The values in this table are calculated net spin moment per atom, ionisation energy and electron affinity for 6 sheets that contain chromium, obtained with LDA as implemented in CP2K 2026.2. Before these calculations, all structures had been relaxed with rev-vdW-DF2.

| crystal | form | net moment per atom (μB) | ionisation energy (eV) | electron affinity (eV) |
|---|---|---|---|---|
| CrSBr | single layer | 1.0 | 6.0 | 5.705 |
| CrBr3 | 2 layers | 0.8 | 6.4 | 5.127 |
| CrPS4 | 2 layers | 0.5 | 5.6 | 5.104 |
| CrCl3 | single layer | 0.8 | 6.7 | 5.078 |
| CrSiTe3 | single layer | 0.6 | 5.3 | 4.727 |
| CrAgP2Se6 | single layer | 0.3 | 5.5 | 4.683 |

At 1.0 μB, the net spin moment per atom of CrSBr is the largest in the table. The smallest is that of CrAgP2Se6, at 0.3 μB. A larger electron affinity is, as a rule, accompanied by a larger net spin moment per atom. CrPS4 departs from this pattern relative to CrCl3. Its electron affinity is larger, 5.104 eV against 5.078 eV, while its net spin moment per atom is smaller, 0.5 μB against 0.8 μB. CrBr3 and CrPS4 have nearly the same electron affinity, 5.127 eV and 5.104 eV, but clearly different net spin moments per atom, 0.8 μB and 0.5 μB.